## Computed density, lattice parameter a and formation energy for crystals of space group Imm2 that contain tellurium

Calculations with LDA in CP2K give the density, lattice parameter a and formation energy of 7 crystals of space group Imm2 that contain tellurium, collected in the table. The mean atomic mass is not a calculated result but follows from the chemical formula.

```
crystal	density (g/cm³)	a (Å)	mean atomic mass (u)	formation energy (eV/atom)
Hg5Te4S	8.1	4.50	154.54	-0.1581
In2Sb2Te3Se3	6.7	4.19	109.29	-0.1851
ZnHg2Te3	7.5	4.46	141.56	-0.2327
Cd4HgTe4S	6.3	4.48	119.27	-0.3523
Zn5TeSeS3	5.0	3.91	62.97	-0.7525
Mg3Te2Se	3.7	4.42	67.85	-0.9279
Mg5Te2Se2S	3.4	4.31	56.67	-1.0555
```

- A larger lattice parameter a mostly goes with a higher mean atomic mass.
- Cd4HgTe4S departs from this trend: its lattice parameter a of 4.48 Å exceeds the 4.46 Å of ZnHg2Te3, yet its mean atomic mass of 119.27 u is lower than the 141.56 u of ZnHg2Te3.
- Hg5Te4S has the largest lattice parameter a in the table at 4.50 Å, while Zn5TeSeS3 has the smallest at 3.91 Å.